# Table: mean nearest-neighbour distance and density of crystals that contain titanium

This entry records the mean nearest-neighbour distance and density of 14 crystals that contain titanium. The values came from MS2 calculations run in VASP. Mean atomic masses were taken from the formulas, not from the calculations.

| crystal | mean nearest-neighbour distance (Å) | mean atomic mass (u) | density (g/cm³) |
|---|---|---|---|
| TiAg (CsCl type) | 2.82 | 77.87 | 7.5 |
| Ti3Pd5 (P4/mmm) | 2.65 | 84.46 | 9.2 |
| Ti2W2Si3Ge (Pmm2) | 2.60 | 77.54 | 8.8 |
| TiWSi4 (F222) | 2.50 | 57.34 | 7.0 |
| Ba2TiSnO6 (Fm-3m) | 2.17 | 53.72 | 6.7 |
| BaTiO3 (cubic perovskite) | 2.16 | 46.64 | 6.1 |
| TiNbPb2O6 (P4/mmm) | 2.14 | 65.12 | 8.5 |
| Sr2TiSnO6 (P4/mmm) | 2.14 | 43.78 | 5.7 |
| TiWCN (R3m) | 2.12 | 64.43 | 10.7 |
| PbTiO3 (Amm2) | 2.03 | 60.61 | 8.3 |
| CaTiO3 (Amm2) | 2.02 | 27.19 | 3.9 |
| TiB2 (P6/mmm) | 1.95 | 23.16 | 4.5 |
| TiNbH4 (P4/mmm) | 1.92 | 24.13 | 5.4 |
| TiV2Si2C5 (R3m) | 1.92 | 26.60 | 3.9 |

A larger mean nearest-neighbour distance tended to go with a higher mean atomic mass in this table. Against this tendency, the mean atomic mass of TiWSi4 (57.34 u) was lower than that of TiNbPb2O6 (65.12 u), even though TiWSi4 had the larger mean nearest-neighbour distance (2.50 Å against 2.14 Å). The mean nearest-neighbour distance of PbTiO3 (2.03 Å) was close to that of CaTiO3 (2.02 Å). Their mean atomic mass still differed clearly, at 60.61 u against 27.19 u.